# Mean nearest-neighbour distance, formation energy and density across crystals of space group I4/mmm that contain gallium

This table gives calculated mean nearest-neighbour distance, formation energy and density for 7 crystals of space group I4/mmm that contain gallium. The calculations used PET-OMAD-S and were run in UPET 0.3.1. The mean atomic mass is not a calculated result. It follows from the formula.

```
crystal,mean nearest-neighbour distance (Å),formation energy (eV/atom),mean atomic mass (u),density (g/cm³)
GaTl5Bi6,3.3216,0.0534,195.5,11.3
GaIn2,3.0753,0.0372,99.8,7.2
KGa2In2,2.8494,-0.1439,81.6,5.4
ZrGa3,2.7788,-0.5465,75.1,7.5
SrLi2Ga2,2.6895,-0.2955,48.2,3.7
AlGa3P2N2,2.3438,0.1459,40.8,5.2
Y2Sc2GaN5,2.1557,-1.5415,40.7,5.5
```

Ranking the crystals by mean atomic mass gives the same sequence as ranking them by mean nearest-neighbour distance, without a single exception.